# Shear modulus, volume per atom and bulk modulus across crystals of the Cu3Au type

For 10 crystals of the Cu3Au type, we calculated the shear modulus, volume per atom and bulk modulus with r2SCAN+rVV10 in the unnamed plane-wave code, and the results are gathered in the table below.

\begin{tabular}{lrrr}
\hline
crystal & shear modulus (GPa) & volume per atom (Å³) & bulk modulus (GPa) \\
\hline
TaIr3 & 235.69 & 14.7 & 361 \\
NbIr3 & 228.65 & 14.7 & 348 \\
HfIr3 & 174.56 & 15.2 & 310 \\
Co3W & 167.17 & 11.2 & 303 \\
AgAu3 & 27.50 & 17.1 & 154 \\
Ag3Au & 33.53 & 17.0 & 126 \\
Mg3Al & 27.67 & 20.6 & 49 \\
Mg3Sc & 14.90 & 22.8 & 46 \\
Mg3Cd & 18.01 & 21.3 & 45 \\
LuMg3 & 14.46 & 24.0 & 44 \\
\hline
\end{tabular}

There is a general tendency for the shear modulus to be lower in crystals whose volume per atom is larger. An exception appears with TaIr3 and Co3W. The shear modulus of TaIr3 is higher (235.69 GPa, against 167.17 GPa for Co3W), even though TaIr3 has the larger volume per atom (14.7 Å³, against 11.2 Å³).